Below are calculated mean nearest-neighbour distance, bulk modulus and elastic constant C11 for 16 crystals that contain iron. Method: MACE-MPA-0, program: MACE.

```
crystal      structure  mean nearest-neighbour distance (Å)  bulk modulus (GPa)  C11 (GPa)
NaNb2FeO6       P4/mmm                                2.168                 182     366.22
InFe2Co4Sb        R-3m                                2.549                 181     301.45
Fe4Co3Pd        P4/mmm                                2.481                 187     254.08
FeCo2Pt3        P4/mmm                                2.671                 225     402.87
Mn2FeGe          F-43m                                2.487                 138     178.62
MnFe4Co3        P4/mmm                                2.467                 172     242.61
Mg3FeS8            R-3                                2.252                  70     125.57
FeCo3Ni3Pd        P4mm                                2.512                 188     262.20
Fe5CoTe6         P-3m1                                2.593                  53     106.72
Li6FePb2         P-62m                                2.837                  25      48.39
TaMnFe4          P-6m2                                2.473                 154     266.44
Fe2NiCu           P3m1                                2.530                 141     211.96
MnFeC2O6           R-3                                1.482                 101     179.01
Fe2Co2Ni3Pt       P4mm                                2.524                 196     278.75
Fe3Co2Pd         P-3m1                                2.463                 190     317.78
CdFeCo2         P4/mmm                                2.529                 144     229.40
```

FeCo2Pt3 has the highest bulk modulus in the table at 225 GPa, and Li6FePb2 the lowest at 25 GPa. Crystals with a higher elastic constant C11 mostly have a higher bulk modulus as well, though not in every case. This does not hold for NaNb2FeO6 and Fe2Co2Ni3Pt, though: the elastic constant C11 of NaNb2FeO6 is higher (366.22 GPa compared with 278.75 GPa), yet its bulk modulus is lower than that of Fe2Co2Ni3Pt (182 GPa compared with 196 GPa). Splitting the table: 9 crystals contain cobalt, and their mean bulk modulus is 171 GPa, against 116 GPa for the remaining ones.